**Calculated values of density of states near the Fermi level, mean nearest-neighbour distance and density for crystals of space group Amm2**

The table lists 10 crystals of space group Amm2 together with their density of states near the Fermi level, mean nearest-neighbour distance and density, calculated with PBEsol in the unnamed plane-wave code.

```
crystal,DOS within 0.2 eV of the Fermi level (states/eV per atom),mean nearest-neighbour distance (Å),density (g/cm³)
Y3Mg3Ag2Au,0.963,2.87,6.222
CuAg3Au2Sn2,0.267,2.84,11.983
InCuSn,0.340,2.82,8.125
Ti3Nb3Si4,0.398,2.50,5.845
Ni2Pd3PtSi3,0.217,2.36,10.185
Co2Pd4Si3,0.601,2.34,9.037
Ta2Co4Si3Ge,0.503,2.31,9.896
Ta2NbC3,0.798,2.25,11.993
Ti3MoCN3,0.343,2.08,6.373
KScNb2O6,0.327,2.07,4.741
```

For the crystals in the table, the density does not follow the mean nearest-neighbour distance in any evident way. The mean nearest-neighbour distance hardly distinguishes CuAg3Au2Sn2 from InCuSn (2.84 Å against 2.82 Å). The density, however, is 11.983 g/cm³ for CuAg3Au2Sn2 and 8.125 g/cm³ for InCuSn.